For 13 crystals of two elements, the density and volume per atom below were calculated with vdW-DF-cx in VASP 6.6.1. The mean atomic mass needs no calculation of the crystal. The formula gives it.

```
crystal	structure	density (g/cm³)	mean atomic mass (u)	volume per atom (Å³)
HgTe	zinc blende	7.8	164.09	35.06
TaSe2	CdI2 type	8.8	112.96	21.28
YSb	rock salt	6.1	105.33	28.88
FeI2	CdI2 type	5.8	103.21	29.68
TaN	NiAs type	15.1	97.48	10.70
TiPd	P4/mmm	8.5	77.14	15.01
ZrS	rock salt	5.9	61.64	17.44
TaF3	ReO3 type	5.8	59.49	17.15
GaS	P6_3/mmc	3.9	50.89	21.79
GaP	wurtzite	4.1	50.35	20.22
SrMg2	P6_3/mmc	2.3	45.41	32.19
MgS	wurtzite	2.1	28.18	22.74
CaF2	P4/mmm	3.2	26.02	13.66
```

The highest density belongs to TaN, at 15.1 g/cm³, and the lowest density to MgS, at 2.1 g/cm³. Crystals with a higher mean atomic mass mostly have a higher density.

HgTe and TaN go against it. Although the mean atomic mass of HgTe (164.09 u) is higher than that of TaN (97.48 u), its density (7.8 g/cm³) is lower than the 15.1 g/cm³ of TaN. HgTe has the heavier atoms yet is the less dense of the two. The reason is that they take up more room: the volume per atom is 35.06 Å³ for HgTe against 10.70 Å³ for TaN. Compare YSb with TiPd as well. The mean atomic mass of YSb is higher (105.33 u versus 77.14 u), while its density is lower (6.1 g/cm³ versus 8.5 g/cm³), which is another exception. Compare the volumes per atom: 28.88 Å³ for YSb, 15.01 Å³ for TiPd. The extra room taken by each atom explains why YSb is less dense despite its heavier atoms. The 3 crystals that contain tantalum have a mean density of 9.9 g/cm³, the others one of 5.0 g/cm³.